**Calculated band gap, mean nearest-neighbour distance and density for crystals of space group P4/nmm**

Calculations with rev-vdW-DF2 in Quantum ESPRESSO 7.5 gave band gap, mean nearest-neighbour distance and density for 7 crystals of space group P4/nmm, as tabulated below.

<table>
<tr><th>crystal</th><th>band gap (eV)</th><th>mean nearest-neighbour distance (Å)</th><th>density (g/cm³)</th></tr>
<tr><td>SnPbF4</td><td>3.4</td><td>2.304</td><td>6.78</td></tr>
<tr><td>GeSnTe2</td><td>0.0</td><td>3.027</td><td>6.15</td></tr>
<tr><td>GeSnS2</td><td>0.2</td><td>2.655</td><td>4.48</td></tr>
<tr><td>BaSnF4</td><td>3.6</td><td>2.342</td><td>5.24</td></tr>
<tr><td>MgPbO2</td><td>1.8</td><td>2.164</td><td>5.98</td></tr>
<tr><td>GaSb</td><td>0.0</td><td>3.074</td><td>6.70</td></tr>
<tr><td>NiSe</td><td>0.0</td><td>2.360</td><td>6.65</td></tr>
</table>

Of all entries, GaSb shows the largest mean nearest-neighbour distance and MgPbO2 the smallest: 3.074 Å against 2.164 Å. Crystals with a larger band gap mostly have a smaller mean nearest-neighbour distance. BaSnF4 and MgPbO2 do not fit this pattern. Band gap is larger for BaSnF4 (3.6 eV against 1.8 eV), while its mean nearest-neighbour distance is larger (2.342 Å against 2.164 Å).